### Sheets that contain sulfur: electron affinity, band gap and ionisation energy

Below are 10 sheets that contain sulfur. The columns give their electron affinity, band gap and ionisation energy. These values come from HSE06@PBE calculations in GPAW. Before these calculations, the structures had been relaxed with r2SCAN+D3(BJ).

| crystal | form | electron affinity (eV) | band gap (eV) | ionisation energy (eV) |
|---|---|---|---|---|
| InS | 3 layers | 4.489 | 1.96 | 6.451 |
| Mo2TeSe2S | 2 layers | 3.620 | 1.80 | 5.421 |
| Hf3SeS5 | 2 layers | 4.728 | 1.99 | 6.713 |
| Bi2Te2S | single layer | 4.298 | 1.42 | 5.716 |
| Bi2S3 | 2 layers | 5.117 | 1.42 | 6.534 |
| WMoTe2S2 | 3 layers | 3.574 | 1.48 | 5.050 |
| ZrS2 | 2 layers | 4.841 | 2.14 | 6.986 |
| SnS2 | 3 layers | 4.929 | 2.38 | 7.306 |
| Hf4Se3S5 | 2 layers | 4.718 | 1.69 | 6.409 |
| ZrS3 | 2 layers | 4.336 | 2.16 | 6.492 |

Bi2S3 has an ionisation energy of 6.534 eV, and ZrS3 one of 6.492 eV. These are nearly equal. The band gap is 1.42 eV for Bi2S3 but 2.16 eV for ZrS3. Crystals with a higher ionisation energy mostly have a larger band gap as well. This is a tendency, not a strict rule. Bi2S3 and Mo2TeSe2S go against this tendency. Bi2S3 has the higher ionisation energy, 6.534 eV against 5.421 eV. Yet its band gap is smaller, 1.42 eV against 1.80 eV. 3 crystals contain tellurium. Their mean band gap is 1.57 eV. The mean for the others is 1.96 eV.